### Values of c-axis Drude plasma energy and volume per atom for crystals that contain titanium

We calculated c-axis Drude plasma energy and volume per atom for 13 crystals that contain titanium. The method was r2SCAN and the program was the unnamed code. The results are collected in the table below.

<table>
<tr><th>crystal</th><th>c-axis Drude plasma energy (eV)</th><th>volume per atom (Å³)</th></tr>
<tr><td>TiAl2Mo (I4/mmm)</td><td>5.98</td><td>15.421</td></tr>
<tr><td>TiGa2 (I4/mmm)</td><td>4.17</td><td>15.978</td></tr>
<tr><td>TiTaW2 (P4mm)</td><td>5.29</td><td>16.521</td></tr>
<tr><td>Ti2AlPt (P3m1)</td><td>1.73</td><td>16.032</td></tr>
<tr><td>Ti2Mo3 (R-3m)</td><td>4.55</td><td>15.720</td></tr>
<tr><td>TiAl3Ni2 (P4/mmm)</td><td>4.07</td><td>13.145</td></tr>
<tr><td>ScTiSi (P4/nmm)</td><td>1.81</td><td>18.124</td></tr>
<tr><td>TiIrRuGe (P4mm)</td><td>2.27</td><td>14.383</td></tr>
<tr><td>Ti2SiN (R3m)</td><td>1.96</td><td>12.238</td></tr>
<tr><td>TiWN (P3m1)</td><td>5.85</td><td>12.088</td></tr>
<tr><td>TiTa2Mo3 (P4/mmm)</td><td>6.90</td><td>16.352</td></tr>
<tr><td>TiWGe4 (P4/mmm)</td><td>3.73</td><td>15.413</td></tr>
<tr><td>MgZr2Ti (P4/mmm)</td><td>3.06</td><td>21.638</td></tr>
</table>

Knowing the volume per atom of a crystal here tells us little about its c-axis Drude plasma energy. The two are not clearly related. Of all the crystals here, TiTa2Mo3 has the highest c-axis Drude plasma energy, with 6.90 eV. The lowest c-axis Drude plasma energy is found for Ti2AlPt, with 1.73 eV. A useful pair is Ti2AlPt and Ti2Mo3. Their volume per atom is almost equal (16.032 Å³ and 15.720 Å³), but the c-axis Drude plasma energy is 1.73 eV for Ti2AlPt and 4.55 eV for Ti2Mo3. Of the crystals in the table, 3 contain molybdenum. These have a mean c-axis Drude plasma energy of 5.81 eV. The other crystals have a mean of 3.39 eV.